This table contains substitution energy and distance to the site's neighbours of 12 point defects in crystals that contain carbon. The values come from MACE-MPA-0 calculations run in MACE.

| crystal | crystal structure | defect | substitution energy (eV) | mean distance to neighbours (Å) |
|---|---|---|---|---|
| C | diamond | N-doped, cell of 54 atoms | 1.20 | 1.5860 |
| WSiC2 | R3m | B-doped, cell of 28 atoms | 1.03 | 1.6908 |
| Ta2GaC | P6_3/mmc | N-doped, cell of 32 atoms | -0.29 | 2.1892 |
| TiSiC2 | P6_3mc | P-doped, cell of 32 atoms | 0.69 | 2.2499 |
| TiNbC2 | R-3m | B-doped, cell of 28 atoms | 0.49 | 2.2612 |
| NbC | rock salt | B-doped, cell of 32 atoms | -0.18 | 2.2949 |
| TaVC | P3m1 | Cl-doped, cell of 27 atoms | 2.94 | 2.3463 |
| ZrC | rock salt | N-doped, cell of 32 atoms | -2.02 | 2.3665 |
| Hf3CN2 | P2/m | S-doped, cell of 24 atoms | 2.36 | 2.4333 |
| TaNbC2 | P-6m2 | Cl-doped, cell of 32 atoms | 1.79 | 2.4520 |
| Si4Ge3C | Pm | S-doped, cell of 32 atoms | -1.59 | 2.5110 |
| Sn5C3 | P-43m | Ga-doped, cell of 32 atoms | -0.88 | 2.5422 |

Of all entries, Cl-doped TaVC shows the highest substitution energy (2.94 eV) and N-doped ZrC the lowest (-2.02 eV). Sorting the entries by distance to the site's neighbours does not produce any clear trend in substitution energy.

The energies below are for neutral defects and assume that atoms are exchanged with the pure elements.